### Calculated elastic constant C12, elastic constant C13 and Young's modulus: crystals of space group R3m

Below are elastic constant C12, elastic constant C13 and Young's modulus for 7 crystals of space group R3m. The values were computed with PBE, using Quantum ESPRESSO 7.5.

```
crystal    C12 (GPa)  C13 (GPa)  Young's modulus (GPa)
V2MnCoP2      142.68      131.0                 263.37
AlInO3        141.51      121.1                 224.17
MgGeN2         85.73       52.7                 174.46
V2MnCoBi2     109.01      115.8                  84.74
ZnAlInS4       61.92       49.8                  73.25
GeSe           23.93       21.2                  59.16
GeTe           17.48       17.5                  56.90
```

The order by elastic constant C12 and the order by elastic constant C13 are identical for all crystals in the table. Elastic constant C12 ranges from 17.48 GPa for GeTe to 142.68 GPa for V2MnCoP2. Mean elastic constant C12: 42.38 GPa for the 3 crystals that contain germanium, 113.78 GPa for the rest.